### Minimum direct gap, ionisation energy and electron affinity for films with (010) faces

For 15 films with (010) faces I ran HSE06 calculations in the unnamed code. The table shows the resulting minimum direct gap, ionisation energy and electron affinity. Before these calculations, the geometries had already been relaxed with PBE.

```
crystal           crystal structure                     film  minimum direct gap (eV)  ionisation energy (eV)  electron affinity (eV)
YScInN3(010)                   Imm2                    9.5 Å                      2.6                   4.333                     2.0
Mg3Zn2O5(010)                  Immm                    8.6 Å                      3.9                   6.085                     2.2
Mg2ZnO3(010)                   Immm                    4.3 Å                      3.8                   5.966                     2.2
Lu2YN3(010)                    Immm                    7.2 Å                      1.2                   3.663                     2.4
MgWO4(010)                     P2/c                   11.5 Å                      5.0                   8.127                     3.2
SiGe(010)                      Amm2          9.9 Å, H-capped                      1.7                   4.856                     3.2
TiZnO3(010)                  Pna2_1                    7.6 Å                      4.6                   8.130                     3.6
Mg3Zn4Cd2O9(010)                  –  15 Å, Cd at the surface                      2.3                   6.025                     3.8
MgZn2O3(010)                      –  15 Å, Zn at the surface                      3.2                   7.112                     3.9
CoAuSe2C2(010)                   Pc                    5.6 Å                      1.0                   5.000                     4.1
GaIn4As5(010)                  Imm2                   10.8 Å                      1.2                   5.244                     4.1
Ag4GeCS6(010)                    Cm                   17.7 Å                      1.7                   6.139                     4.5
Sc2TaNbO8(010)                 Cmmm                   10.4 Å                      3.4                   8.109                     4.7
TiO2(010)                      Pbca                   13.9 Å                      3.8                   8.896                     5.1
HfSnO4(010)                    Cmmm                   10.4 Å                      2.9                   8.140                     5.3
```

I see a tendency for a larger minimum direct gap to come with a higher ionisation energy, with a few entries that don't follow it. It doesn't hold for every pair. For Mg3Zn2O5(010) I get a minimum direct gap of 3.9 eV and an ionisation energy of 6.085 eV, for HfSnO4(010) a minimum direct gap of 2.9 eV and an ionisation energy of 8.140 eV, so Mg3Zn2O5(010) has the larger minimum direct gap but its ionisation energy is lower.

Another exception is YScInN3(010): its minimum direct gap is larger than that of GaIn4As5(010) (2.6 eV against 1.2 eV), yet its ionisation energy is lower (4.333 eV against 5.244 eV). Averaged over the 9 crystals that contain oxygen, the minimum direct gap is 3.7 eV. For the rest it is 1.6 eV. Of all the entries, MgWO4(010) comes out with the largest minimum direct gap (5.0 eV), while the smallest minimum direct gap belongs to CoAuSe2C2(010) (1.0 eV).